## Crystals that contain palladium: maximum atomic spin moment and density of states near the Fermi level

For 8 crystals that contain palladium, I give the maximum atomic spin moment and density of states near the Fermi level below. These are calculated values, obtained with PW91 as implemented in GPAW. All calculations start from structures relaxed with PBEsol.

```
crystal,max. spin moment of an atom (μB),DOS within 0.2 eV of the Fermi level (states/eV per atom)
CoPd (CsCl type),1.9,1.58
MnFeNi3Pd3 (Amm2),3.5,0.67
Fe2Co2Ni3Pd (Pmm2),2.9,0.73
Co6PdPt (P4/mmm),1.8,1.13
Fe2Ni2Pd3Pt (Pmm2),3.1,0.81
Co2Ni3PdRu2 (Pmm2),1.4,1.55
MnFePd3Pt3 (Amm2),3.7,0.75
MnFePdSi (F-43m),3.1,0.42
```

Crystals with a larger maximum atomic spin moment mostly have a lower density of states near the Fermi level, though not in every case. Compare MnFePd3Pt3 with MnFePdSi: MnFePd3Pt3 has the larger maximum atomic spin moment (3.7 μB versus 3.1 μB), but a density of states near the Fermi level (0.75 states/eV per atom) that is higher than that of MnFePdSi (0.42 states/eV per atom). The 5 crystals that contain iron have a mean maximum atomic spin moment of 3.3 μB. The others average 1.7 μB. I find the largest maximum atomic spin moment for MnFePd3Pt3 (3.7 μB) and the smallest for Co2Ni3PdRu2 (1.4 μB).